**Films with (001) faces: mean nearest-neighbour distance and surface energy**

Calculations with EAM in LAMMPS gave the mean nearest-neighbour distance and surface energy of 17 films with (001) faces, which are collected in this table.

```
crystal       crystal structure    film  mean nearest-neighbour distance (Å)  surface energy (J/m²)
Ag3Au(001)                 C2/m   4.9 Å                                2.746                   1.14
CuAg(001)                P2_1/m  17.9 Å                                2.591                   1.11
Al4Ni(001)                 I4/m   9.7 Å                                2.603                   1.22
Al5Cu(001)                 P2/m  20.0 Å                                2.650                   0.92
Co2Cu(001)                 P2/m   6.2 Å                                2.484                   1.69
Fe2CoNi(001)               Cmcm   8.1 Å                                2.436                   1.66
Cu(001)                     fcc   5.4 Å                                2.535                   1.29
NiCu5(001)                 P2/m  18.7 Å                                2.528                   1.46
Mo(001)                     bcc   7.8 Å                                2.721                   2.47
WMo2(001)                  Fmmm  13.5 Å                                2.722                   2.06
Zr2Ag(001)               I4/mmm  17.9 Å                                2.965                   1.96
Al2CoNi(001)               P2_1   4.6 Å                                2.401                   2.57
TaNi2(001)               I4/mmm  11.7 Å                                2.540                   1.69
ReW2(001)                  Fmmm  13.3 Å                                2.678                   2.50
W(001)                      bcc  20.7 Å                                2.708                   2.72
Ni(001)                     fcc   8.8 Å                                2.486                   1.87
Au(001)                     fcc   4.2 Å                                2.707                   1.47
```

In this set of crystals, the mean nearest-neighbour distance gave no clear indication of the surface energy. A mean surface energy of 2.43 J/m² was found for the 3 crystals that contain tungsten, compared with 1.61 J/m² for the remaining ones. The calculated surface energy was highest for W(001) (2.72 J/m²) and lowest for Al5Cu(001) (0.92 J/m²).